The table lists the band gap, lattice parameter a and density of 6 crystals of space group I-4m2 that contain germanium, calculated with AM05 in SIESTA.

<table>
<tr><th>crystal</th><th>band gap (eV)</th><th>a (Å)</th><th>density (g/cm³)</th></tr>
<tr><td>TiGeO4</td><td>2.6</td><td>3.7238</td><td>4.5</td></tr>
<tr><td>Si5Ge</td><td>0.5</td><td>3.8892</td><td>2.8</td></tr>
<tr><td>Si2Ge3Sn</td><td>0.3</td><td>4.0657</td><td>4.5</td></tr>
<tr><td>Si2Ge3Pb</td><td>0.0</td><td>4.0961</td><td>5.4</td></tr>
<tr><td>Ag2PdGeO4</td><td>0.0</td><td>4.5545</td><td>7.9</td></tr>
<tr><td>SiGe</td><td>0.0</td><td>4.9384</td><td>5.0</td></tr>
</table>

In most cases, a crystal whose band gap is larger has a smaller lattice parameter a. The lattice parameter a ranges from 3.7238 Å for TiGeO4 to 4.9384 Å for SiGe.